The table lists the mean nearest-neighbour distance and work function of 11 films with (11-20) faces that contain carbon, calculated with PBE in VASP.

| crystal | crystal structure | film | mean nearest-neighbour distance (Å) | work function (eV) |
|---|---|---|---|---|
| TiNbCN(11-20) | R3m | 4.6 Å | 2.090 | 3.798 |
| Nb2CN(11-20) | P3m1 | 4.9 Å | 2.006 | 3.874 |
| TaC(11-20) | P6_3mc | 8.6 Å | 2.046 | 4.322 |
| TiMoC(11-20) | P3m1 | 4.5 Å | 2.041 | 3.534 |
| Ta2SeC(11-20) | P-6m2 | 6.4 Å | 2.247 | 3.982 |
| HfMoC(11-20) | P3m1 | 7.8 Å | 2.103 | 3.402 |
| MoSiC2(11-20) | P6_3mc | 6.2 Å | 1.875 | 4.697 |
| Ti2CN(11-20) | R-3m | 7.6 Å | 2.061 | 3.637 |
| Hf3Ta2W5C5(11-20) | – | 8 Å, Ta at the surface | 2.115 | 3.842 |
| TaNbC2(11-20) | P-6m2 | 3.7 Å | 2.065 | 3.927 |
| TaVC(11-20) | P3m1 | 6.1 Å | 2.026 | 3.582 |

The work function ranges from 3.402 eV for HfMoC(11-20) to 4.697 eV for MoSiC2(11-20). Knowing the work function of a crystal in this table says little about its mean nearest-neighbour distance.